# Table: mean nearest-neighbour distance and Poisson's ratio of crystals that contain niobium

Here are mean nearest-neighbour distance and Poisson's ratio for 14 crystals that contain niobium. None of these are measured. They were calculated with MACE-MPA-0 in MACE.

```
crystal      structure  mean nearest-neighbour distance (Å)  Poisson's ratio
NbMo            P4/nmm                                2.777             0.38
ZrNbO4            R-3m                                2.189             0.36
Nb3RuO8           Immm                                2.024             0.35
HfNbO4          P2_1/c                                2.073             0.34
Ti3NbSi2Ge2       Pmmm                                2.611             0.34
Ta3Nb2VN3           Cm                                2.114             0.33
Ta4Nb2O15           Cm                                1.949             0.32
TaNbN2            Imm2                                2.223             0.31
BaCaNb2O6         P4mm                                2.169             0.31
Nb3Al5            Pmmm                                2.758             0.31
NbCo6W           P-6m2                                2.501             0.30
ZrNbNO3           P2_1                                2.036             0.30
Zr2NbCN2          I4mm                                2.230             0.28
Nb2SiAs       P6_3/mmc                                2.546             0.28
```

Is mean nearest-neighbour distance related to Poisson's ratio in this table? Not in any clear way.